# Table of density and volume per atom for crystals that contain aluminium

We calculated the density and volume per atom of 12 crystals that contain aluminium with PET-OMat-S+D3(BJ), using UPET, and collected the results in this table.

```json
[
  {"crystal": "AlTlSbP (P3m1)", "density (g/cm³)": 5.6, "volume per atom (Å³)": 28.29},
  {"crystal": "ZnAl2Se4 (spinel)", "density (g/cm³)": 4.9, "volume per atom (Å³)": 21.01},
  {"crystal": "AlGa4P5 (R3m)", "density (g/cm³)": 3.8, "volume per atom (Å³)": 20.19},
  {"crystal": "Al5AuS8 (F-43m)", "density (g/cm³)": 3.9, "volume per atom (Å³)": 18.12},
  {"crystal": "Al4C3 (R-3m)", "density (g/cm³)": 3.0, "volume per atom (Å³)": 11.37},
  {"crystal": "LuScAlN3 (Imm2)", "density (g/cm³)": 7.3, "volume per atom (Å³)": 11.00},
  {"crystal": "LaAlO3 (I4/mcm)", "density (g/cm³)": 6.5, "volume per atom (Å³)": 10.89},
  {"crystal": "AlB5N6 (P-6m2)", "density (g/cm³)": 2.2, "volume per atom (Å³)": 10.50},
  {"crystal": "AlGaO3 (R3m)", "density (g/cm³)": 4.6, "volume per atom (Å³)": 10.47},
  {"crystal": "ScAlN2 (Pmmn)", "density (g/cm³)": 4.2, "volume per atom (Å³)": 9.79},
  {"crystal": "Al7GaN8 (Cmmm)", "density (g/cm³)": 4.6, "volume per atom (Å³)": 8.37},
  {"crystal": "AlB5N6 (P31m)", "density (g/cm³)": 3.5, "volume per atom (Å³)": 6.54}
]
```

The volume per atom doesn't follow the density in any obvious pattern across this table. The relation used throughout is density = mean atomic mass / volume per atom, times 1.6605 to go from u per Å³ to g/cm³.